### Gap between filled and empty levels and outward shift of the neighbours of point defects in crystals that contain bismuth, computed values

The gap between filled and empty levels and outward shift of the neighbours of the 7 point defects in crystals that contain bismuth in the following table are calculated values, obtained with r2SCAN+rVV10 as implemented in VASP.

| crystal | crystal structure | defect | gap between filled and empty levels (eV) | mean outward shift of neighbours (Å) |
|---|---|---|---|---|
| ScGeBi3Te7 | P3m1 | Te vacancy (site 4 of 7), cell of 35 atoms | 0.4 | -0.24 |
| GeBi3SbTe7 | P3m1 | Te vacancy (site 3 of 7), cell of 35 atoms | 0.2 | -0.16 |
| GeBi2Te4 | R3m | Te vacancy (next to 3 Bi and 3 Ge), cell of 27 atoms | 0.3 | -0.09 |
| Ge2Bi2Te5 | P-3m1 | Te vacancy (next to 6 Ge), cell of 35 atoms | 0.1 | -0.05 |
| GeBiSbTe4 | R3m | Bi vacancy, cell of 27 atoms | 0.0 | -0.01 |
| GeBiSb3Te7 | P3m1 | Sb vacancy (site 3 of 3), cell of 35 atoms | 0.0 | 0.00 |
| GeBi2Se4 | R3m | Bi vacancy (site 2 of 2), cell of 27 atoms | 0.0 | 0.06 |

The outward shift of the neighbours and the gap between filled and empty levels tend to move in opposite directions: where the outward shift of the neighbours is larger, the gap between filled and empty levels is mostly smaller. The tendency does not hold for every pair. The Te vacancy in GeBi2Te4 has the larger outward shift of the neighbours (-0.09 Å against -0.16 Å for the Te vacancy in GeBi3SbTe7), yet its gap between filled and empty levels of 0.3 eV is larger than that of the Te vacancy in GeBi3SbTe7, at 0.2 eV.